Crystals that contain strontium: maximum zone-centre phonon frequency without LO shift and elastic constant C11

Below are maximum zone-centre phonon frequency without LO shift and elastic constant C11 for 10 crystals that contain strontium. The values were computed with SevenNet-l3i5, using SevenNet.

| crystal | structure | max. phonon at Γ, no LO shift (cm⁻¹) | C11 (GPa) |
|---|---|---|---|
| Sr5AlHg4 | P4/mmm | 129.94 | 44 |
| SrAg4Bi2 | R-3m | 113.09 | 50 |
| Sr2Ni2O5 | P4/mmm | 580.08 | 188 |
| SrCa2F6 | P-3m1 | 354.50 | 116 |
| SrPbSb4O12 | P-31m | 644.96 | 204 |
| Ba2SrNb3O9 | P-3m1 | 580.76 | 264 |
| SrSiB12 | P4/mmm | 1230.65 | 314 |
| Ba2SrHf3O9 | P4/mmm | 747.99 | 317 |
| Ba2SrZr3O9 | P4/mmm | 739.92 | 297 |
| SrTl | CsCl type | 69.66 | 33 |

Of the crystals listed, Ba2SrHf3O9 has the highest elastic constant C11 and SrTl the lowest. Elastic constant C11 and maximum zone-centre phonon frequency without LO shift tend to rise together: where elastic constant C11 is higher, maximum zone-centre phonon frequency without LO shift is mostly higher. SrAg4Bi2 and Sr5AlHg4 depart from this. The elastic constant C11 of SrAg4Bi2 is higher (50 GPa against 44 GPa), but its maximum zone-centre phonon frequency without LO shift is lower (113.09 cm⁻¹ against 129.94 cm⁻¹). The mean elastic constant C11 is 293 GPa among the 3 crystals that contain barium and 136 GPa among the others.